The table lists the Young's modulus and elastic constant C44 of 7 crystals that contain selenium. All values were calculated with PBE in the unnamed code.

| crystal | Young's modulus (GPa) | C44 (GPa) |
|---|---|---|
| ZnIn2Se4 (I-4) | 42 | 22.2 |
| Zn3Hg3TeSe3S2 (P31m) | 49 | 16.2 |
| AlGaIn2Se6 (R3) | 53 | 13.3 |
| Mg2TeSe (P-6m2) | 61 | 17.4 |
| TaWSe8 (P422) | 64 | 19.6 |
| YSe (rock salt) | 80 | 12.5 |
| CaTiSeO2 (P3m1) | 102 | 59.5 |

Among these crystals, the elastic constant C44 of CaTiSeO2 is highest, at 59.5 GPa. The elastic constant C44 of YSe is lowest, at 12.5 GPa. The Young's modulus does not follow the elastic constant C44 in any clear way in these data.

Whether a crystal can be made is not shown by these calculations. Some entries are known only in theory.